Calculated elastic constant C11, maximum zone-centre phonon frequency without LO shift and Young's modulus, crystals of space group P3m1

21 crystals of space group P3m1, each with its elastic constant C11, maximum zone-centre phonon frequency without LO shift and Young's modulus. The numbers come from my r2SCAN+rVV10 calculations in the unnamed plane-wave code.

| crystal | C11 (GPa) | max. phonon at Γ, no LO shift (cm⁻¹) | Young's modulus (GPa) |
|---|---|---|---|
| Bi5AsTe3Se3 | 84.64 | 186.3 | 55 |
| Sn3TeSeS | 87.72 | 195.9 | 46 |
| Cd2AsI | 63.56 | 215.4 | 23 |
| In4TeSe2S | 68.59 | 253.7 | 38 |
| In4Se3S | 72.54 | 267.0 | 40 |
| GaIn3Se3S | 79.23 | 283.5 | 42 |
| Ga3InTeSe3 | 86.60 | 297.1 | 44 |
| TiAsCl | 106.18 | 328.1 | 52 |
| TiSnSeS3 | 138.12 | 370.4 | 59 |
| Al3NiPt | 258.90 | 390.8 | 226 |
| Mo4Te3Se4S | 165.37 | 410.2 | 80 |
| Al3As2P | 153.46 | 436.8 | 118 |
| Al4TeSe2S | 97.34 | 461.8 | 46 |
| Al4Se3S | 104.66 | 471.5 | 48 |
| HfZnGe2O5 | 206.28 | 603.3 | 49 |
| YScInN3 | 367.00 | 608.4 | 283 |
| YGaInN3 | 314.80 | 611.8 | 195 |
| ZnGe2SnO5 | 192.12 | 620.3 | 46 |
| YAlInN3 | 343.03 | 653.7 | 253 |
| AlGaPN | 179.56 | 678.4 | 148 |
| GaAlN2 | 387.11 | 723.5 | 306 |

Crystals with a higher elastic constant C11 mostly have a higher maximum zone-centre phonon frequency without LO shift too. Al3NiPt and Al4Se3S go against this. Al3NiPt has the higher elastic constant C11 (258.90 GPa against 104.66 GPa), yet its maximum zone-centre phonon frequency without LO shift is lower: 390.8 cm⁻¹ against 471.5 cm⁻¹.

Of all entries, GaAlN2 has the highest maximum zone-centre phonon frequency without LO shift (723.5 cm⁻¹) and Bi5AsTe3Se3 the lowest (186.3 cm⁻¹). Crystals that contain nitrogen (5 of them) show a mean maximum zone-centre phonon frequency without LO shift of 655.2 cm⁻¹. The others show 362.0 cm⁻¹.